# Computed density of states near the Fermi level, lattice parameter b and lattice parameter a of crystals of space group Pmma that contain molybdenum

This table holds calculated density of states near the Fermi level, lattice parameter b and lattice parameter a for 6 crystals of space group Pmma that contain molybdenum. The calculations used PBEsol and were run in the unnamed plane-wave code.

```
crystal,DOS within 0.2 eV of the Fermi level (states/eV per atom),b (Å),a (Å)
CoMo,0.889,2.61,4.21
IrMo,0.670,2.75,4.41
NiMo,0.893,2.60,4.23
RuMo,1.222,2.78,4.37
AgMo,0.823,2.66,4.59
TaMoN2,0.434,2.93,5.48
```

Of the crystals in the table, TaMoN2 has the largest lattice parameter b, at 2.93 Å, and NiMo has the smallest lattice parameter b, at 2.60 Å. Where the lattice parameter b is larger, the lattice parameter a is mostly larger too. RuMo does not follow this: its lattice parameter b is larger than that of AgMo (2.78 Å against 2.66 Å), yet its lattice parameter a is smaller (4.37 Å against 4.59 Å).